Minimum optical phonon frequency, volume per atom and band gap of crystals that contain silver

For 8 crystals that contain silver, the minimum optical phonon frequency, volume per atom and band gap listed here come from calculations with PBEsol, carried out in ABINIT.

| crystal | structure | min. optical phonon at Γ (cm⁻¹) | volume per atom (Å³) | band gap (eV) |
|---|---|---|---|---|
| AgNbO3 | cubic perovskite | -180.1 | 12.31 | 1.401 |
| Cs2AgSbCl6 | Fm-3m | 21.2 | 29.56 | 1.128 |
| Cs2InAgCl6 | Fm-3m | 34.5 | 28.01 | 0.776 |
| Ag2O | Pn-3m | 42.2 | 17.39 | 0.000 |
| LiMgAgSn | F-43m | 113.2 | 18.38 | 0.000 |
| LiAgTe | half-Heusler | 123.7 | 22.17 | 0.292 |
| LiAgSe | half-Heusler | 125.0 | 19.07 | 0.000 |
| MgAgSn | half-Heusler | 141.1 | 22.37 | 0.000 |

There is a general trend linking the two properties. Crystals whose band gap is larger mostly have a minimum optical phonon frequency that is lower. Not every crystal follows suit. Although LiAgTe exceeds Ag2O in band gap, with 0.292 eV against 0.000 eV, its minimum optical phonon frequency of 123.7 cm⁻¹ is higher than that of Ag2O, which is 42.2 cm⁻¹. A mean minimum optical phonon frequency of 120.6 cm⁻¹ for the 3 crystals that contain lithium stands against 11.8 cm⁻¹ for all the others.

It is common for PBEsol to give band gaps that are smaller than measured values. Any negative value among the phonon frequencies in the table should be read as an imaginary frequency. Such a frequency signals that the structure cannot remain stable in the form shown.